Table of minimum direct gap and effective electron mass for crystals of three elements

The following 7 crystals of three elements are shown with minimum direct gap and effective electron mass. The calculations used LDA and were run in SIESTA.

\begin{tabular}{lrr}
\hline
crystal & minimum direct gap (eV) & electron mass (mₑ) \\
\hline
ZrPtGe (half-Heusler) & 1.900 & 1.100 \\
Li8PbO6 (R-3) & 2.546 & 0.700 \\
SnSiO4 (P321) & 2.054 & 0.514 \\
ZrHfS4 (P4/nbm) & 0.560 & 0.504 \\
TaAgO3 (R-3c) & 1.771 & 0.438 \\
AlGaS3 (R32) & 1.567 & 0.427 \\
Mg3H3N (Pm-3m) & 3.456 & 0.324 \\
\hline
\end{tabular}

In this table, the minimum direct gap does not clearly track the effective electron mass. Of these crystals, ZrPtGe has the largest effective electron mass, at 1.100 mₑ. Mg3H3N has the smallest effective electron mass, at 0.324 mₑ.